We calculated the elastic constant C11, mean nearest-neighbour distance and elastic constant C12 of 10 crystals of space group P3m1 with SevenNet-0, using SevenNet, and collected the results in the table below. The mean atomic mass is set by the formula alone, not by the calculations.

| crystal | mean atomic mass (u) | C11 (GPa) | mean nearest-neighbour distance (Å) | C12 (GPa) |
|---|---|---|---|---|
| Li6GaIn5 | 57.12 | 42.96 | 2.90 | 30.05 |
| GaInSb2 | 107.02 | 51.07 | 2.75 | 28.38 |
| Cd6TeSe5 | 99.74 | 56.81 | 2.70 | 35.90 |
| Li3LaAsP | 44.27 | 109.01 | 2.66 | 35.47 |
| Al2SbAs | 62.66 | 80.05 | 2.52 | 41.88 |
| Al2NiCu | 44.05 | 186.20 | 2.49 | 120.95 |
| MgZn2Cd3Se2S4 | 64.87 | 75.76 | 2.48 | 43.15 |
| La2LuY3O9 | 57.57 | 200.88 | 2.32 | 137.71 |
| Ti3Ta3Si2C4 | 65.89 | 305.11 | 2.24 | 142.39 |
| TiSi3C4 | 22.52 | 336.62 | 1.91 | 139.06 |

On the whole, the elastic constant C12 drops as the mean nearest-neighbour distance rises, though not in every case. Li6GaIn5 and GaInSb2 go against this. Li6GaIn5 has the larger mean nearest-neighbour distance (2.90 Å against 2.75 Å), yet its elastic constant C12 is higher (30.05 GPa against 28.38 GPa). The elastic constant C12 is highest for Ti3Ta3Si2C4 (142.39 GPa) and lowest for GaInSb2 (28.38 GPa).